### Maximum gap near the Fermi level, change in volume per atom and distance to the site's neighbours of indium-doped crystals

Each row of the table is one of 9 indium-doped crystals. The columns give the maximum gap near the Fermi level, change in volume per atom and distance to the site's neighbours from PBE calculations. VASP 6.6.1 was used for all of them.

```
crystal	crystal structure	defect	max. gap near the Fermi level (eV)	change in volume (%)	mean distance to neighbours (Å)
CdSe	wurtzite	In-doped, cell of 36 atoms	0.4	1.050	2.72
GaAlAs2	R3m	In-doped, cell of 28 atoms	0.7	1.546	2.64
GaP	zinc blende	In-doped, cell of 32 atoms	1.5	1.564	2.53
AlGa3O6	R3	In-doped, cell of 40 atoms	2.6	3.079	2.15
SiC	P6_3mc	In-doped, cell of 32 atoms	1.7	3.181	2.13
SiGe3O8	P2	In-doped, cell of 24 atoms	1.9	5.359	2.12
LaTaSi2O8	I-4m2	In-doped, cell of 36 atoms	2.1	7.286	2.11
SiGeO4	Cmmm	In-doped, +1.6% biaxial strain in the (001) plane, cell of 24 atoms	2.5	2.670	2.08
Si3GeO8	Cmmm	In-doped, cell of 24 atoms	2.8	8.204	2.08
```

The change in volume per atom and the distance to the site's neighbours tend to move in opposite directions. A larger change in volume per atom mostly comes with a smaller distance to the site's neighbours. Compare In-doped SiGe3O8 with In-doped SiGeO4. The change in volume per atom of In-doped SiGe3O8 is larger, 5.359 % against 2.670 %. But the distance to the site's neighbours of In-doped SiGe3O8 is larger, 2.12 Å against 2.08 Å. Split the table into two groups. The 5 crystals that contain silicon average 5.340 % in change in volume per atom. The rest average 1.810 %.